The table lists 17 films that contain gold. For each one it gives the density of states near the Fermi level, surface energy and mean nearest-neighbour distance. All values were calculated with PBEsol in VASP.

```json
[
  {"crystal": "AuSn2(001)", "crystal structure": "I4/mmm", "film": "12.9 Å", "DOS within 0.2 eV of the Fermi level (states/eV per atom)": 0.38, "surface energy (J/m²)": 0.4, "mean nearest-neighbour distance (Å)": 2.97},
  {"crystal": "AgAu(11-20)", "crystal structure": "R-3m", "film": "5.7 Å", "DOS within 0.2 eV of the Fermi level (states/eV per atom)": 0.28, "surface energy (J/m²)": 1.2, "mean nearest-neighbour distance (Å)": 2.75},
  {"crystal": "AuSn(10-10)", "crystal structure": "NiAs type", "film": "3.8 Å", "DOS within 0.2 eV of the Fermi level (states/eV per atom)": 0.65, "surface energy (J/m²)": 0.6, "mean nearest-neighbour distance (Å)": 2.74},
  {"crystal": "AuPt(101)", "crystal structure": "P4/mmm", "film": "9.1 Å", "DOS within 0.2 eV of the Fermi level (states/eV per atom)": 0.96, "surface energy (J/m²)": 1.6, "mean nearest-neighbour distance (Å)": 2.71},
  {"crystal": "AgAu2Sn(11-20)", "crystal structure": "P-6m2", "film": "4.2 Å", "DOS within 0.2 eV of the Fermi level (states/eV per atom)": 0.44, "surface energy (J/m²)": 0.8, "mean nearest-neighbour distance (Å)": 2.71},
  {"crystal": "InNiAuSn(11-20)", "crystal structure": "P3m1", "film": "8.3 Å", "DOS within 0.2 eV of the Fermi level (states/eV per atom)": 0.58, "surface energy (J/m²)": 1.1, "mean nearest-neighbour distance (Å)": 2.56},
  {"crystal": "CuAu(100)", "crystal structure": "Pmmn", "film": "7.0 Å", "DOS within 0.2 eV of the Fermi level (states/eV per atom)": 0.29, "surface energy (J/m²)": 1.5, "mean nearest-neighbour distance (Å)": 2.54},
  {"crystal": "AgAuPt2(010)", "crystal structure": "C2/m", "film": "7.0 Å", "DOS within 0.2 eV of the Fermi level (states/eV per atom)": 0.81, "surface energy (J/m²)": 1.8, "mean nearest-neighbour distance (Å)": 2.69},
  {"crystal": "AlAuSn2(11-20)", "crystal structure": "P-3m1", "film": "4.5 Å", "DOS within 0.2 eV of the Fermi level (states/eV per atom)": 0.36, "surface energy (J/m²)": 0.7, "mean nearest-neighbour distance (Å)": 2.66},
  {"crystal": "AgAu2(010)", "crystal structure": "Immm", "film": "4.1 Å", "DOS within 0.2 eV of the Fermi level (states/eV per atom)": 0.33, "surface energy (J/m²)": 1.2, "mean nearest-neighbour distance (Å)": 2.82},
  {"crystal": "AuPd(11-20)", "crystal structure": "WC type", "film": "8.4 Å", "DOS within 0.2 eV of the Fermi level (states/eV per atom)": 0.93, "surface energy (J/m²)": 1.6, "mean nearest-neighbour distance (Å)": 2.69},
  {"crystal": "ScInAu2(110)", "crystal structure": "Heusler", "film": "4.7 Å", "DOS within 0.2 eV of the Fermi level (states/eV per atom)": 0.67, "surface energy (J/m²)": 1.1, "mean nearest-neighbour distance (Å)": 2.81},
  {"crystal": "Au3Pd(100)", "crystal structure": "I4/mmm", "film": "8.1 Å", "DOS within 0.2 eV of the Fermi level (states/eV per atom)": 0.36, "surface energy (J/m²)": 1.4, "mean nearest-neighbour distance (Å)": 2.80},
  {"crystal": "CuAuSn2(010)", "crystal structure": "Imm2", "film": "15.8 Å", "DOS within 0.2 eV of the Fermi level (states/eV per atom)": 0.45, "surface energy (J/m²)": 1.2, "mean nearest-neighbour distance (Å)": 2.63},
  {"crystal": "Au8Pt(001)", "crystal structure": "I4/mmm", "film": "4.1 Å", "DOS within 0.2 eV of the Fermi level (states/eV per atom)": 0.33, "surface energy (J/m²)": 1.3, "mean nearest-neighbour distance (Å)": 2.78},
  {"crystal": "CdAu(11-20)", "crystal structure": "R-3m", "film": "10.5 Å", "DOS within 0.2 eV of the Fermi level (states/eV per atom)": 0.41, "surface energy (J/m²)": 0.9, "mean nearest-neighbour distance (Å)": 2.84},
  {"crystal": "Sr2AuC(001)", "crystal structure": "Cmcm", "film": "12.5 Å", "DOS within 0.2 eV of the Fermi level (states/eV per atom)": 0.88, "surface energy (J/m²)": 0.6, "mean nearest-neighbour distance (Å)": 2.67}
]
```

Mean nearest-neighbour distance and surface energy seem unrelated in this set of crystals. Neither follows the other in a clear way.